Films with (100) faces compared by surface energy and ionisation energy

This covers 12 films with (100) faces. The surface energy and ionisation energy in the table were all obtained from r2SCAN calculations in VASP.

| crystal | crystal structure | film | surface energy (J/m²) | ionisation energy (eV) |
|---|---|---|---|---|
| Ca4P2O(100) | I4/mmm | 9.0 Å | 0.91 | 3.02 |
| YSc4N5(100) | I4/m | 3.6 Å | 1.69 | 3.63 |
| CdSn4Se5(100) | I4/m | 14.0 Å | 0.28 | 4.33 |
| Ga5As2P3(100) | C2 | 13.1 Å | 1.27 | 5.01 |
| KAgSb2S4(100) | C2 | 10.2 Å | 0.18 | 5.13 |
| Mg2Cd2HgTeSe4(100) | C2 | 4.8 Å | 0.60 | 5.91 |
| ZrO2(100) | P4_2/nmc | 10.8 Å | 1.26 | 6.09 |
| Cd3SeS2(100) | Imm2 | 4.2 Å | 0.36 | 6.13 |
| InTlS2(100) | I4/mcm | 11.6 Å | 0.22 | 6.15 |
| HfO2(100) | P4_2/nmc | 3.5 Å | 1.12 | 6.42 |
| SiO2(100) | I4_1/amd | 5.3 Å | 1.44 | 7.12 |
| KHF2(100) | I4/mcm | 11.2 Å | 0.29 | 8.67 |

I don't see any clear relation between the ionisation energy and the surface energy in this table. At the top end for ionisation energy is KHF2(100) with 8.67 eV. At the bottom is Ca4P2O(100) with 3.02 eV. A similar ionisation energy doesn't mean a similar surface energy here. ZrO2(100) and InTlS2(100) have 6.09 eV and 6.15 eV, but 1.26 J/m² and 0.22 J/m².